## Volume per atom, formation energy and density of crystals of space group F-43m

This table contains calculated values of the volume per atom, formation energy and density for 9 crystals of space group F-43m. The calculations were made with LDA in VASP. Values of the mean atomic mass derive from the formula rather than from the calculations.

```
crystal     volume per atom (Å³)  formation energy (eV/atom)  mean atomic mass (u)  density (g/cm³)
InCoNiCu                    12.4                        0.11                    74             9.94
GaAlSb2                     28.3                       −0.13                    85             4.99
ZrAgIr4                     16.0                       −0.22                   161            16.70
LiGaInPt                    15.4                       −0.58                    97            10.41
Hg4TeO7                     16.8                       −0.58                    87             8.56
MgGa4CdO8                   10.7                       −2.25                    39             6.03
CsCaHfNbO6                  13.3                       −3.20                    54             6.74
RbCaHfNbO6                  12.9                       −3.28                    49             6.33
KCaHfNbO6                   12.8                       −3.31                    45             5.82
```

The volume per atom ranges from 10.7 Å³ for MgGa4CdO8 to 28.3 Å³ for GaAlSb2. A tendency is seen for the mean atomic mass to be higher in crystals whose volume per atom is larger. An exception is GaAlSb2: its volume per atom is larger than that of ZrAgIr4 (28.3 Å³ against 16.0 Å³), yet its mean atomic mass is lower (85 u against 161 u). Along KCaHfNbO6 12.8 Å³, RbCaHfNbO6 12.9 Å³, CsCaHfNbO6 13.3 Å³, where only one element changes down a group, the volume per atom increases at every step.

With LDA, volumes are usually obtained slightly too small, so the densities come out slightly too high.